This table holds volume per atom, transverse speed of sound and longitudinal speed of sound for 8 crystals that contain carbon. The values come from SevenNet-l3i5 calculations run in SevenNet.

```
crystal     structure  volume per atom (Å³)  transverse speed of sound (km/s)  longitudinal speed of sound (km/s)
TiVCN          P4/mmm                  9.36                              5.19                                 9.5
ZrSi4C5           I-4                 11.34                              4.80                                 8.9
Zr3Hf2CN4        R-3m                 12.22                              3.69                                 6.7
Nb7WCN5          Amm2                 12.22                              3.20                                 6.7
Ta2Nb2CN3       P-6m2                 11.15                              3.27                                 6.6
Ga2CO            P3m1                 12.82                              3.14                                 6.1
TaMoSiC           R3m                 13.51                              2.64                                 5.4
Hf3W3Si2C4       P3m1                 13.37                              2.46                                 5.1
```

In most pairs, the crystal with the higher longitudinal speed of sound also has the higher transverse speed of sound. The tendency does not hold for Nb7WCN5 and Ta2Nb2CN3. The longitudinal speed of sound of Nb7WCN5 is higher, at 6.7 km/s against 6.6 km/s, but its transverse speed of sound is lower: 3.20 km/s against 3.27 km/s. TiVCN tops the table in transverse speed of sound with 5.19 km/s, while Hf3W3Si2C4 comes last with 2.46 km/s.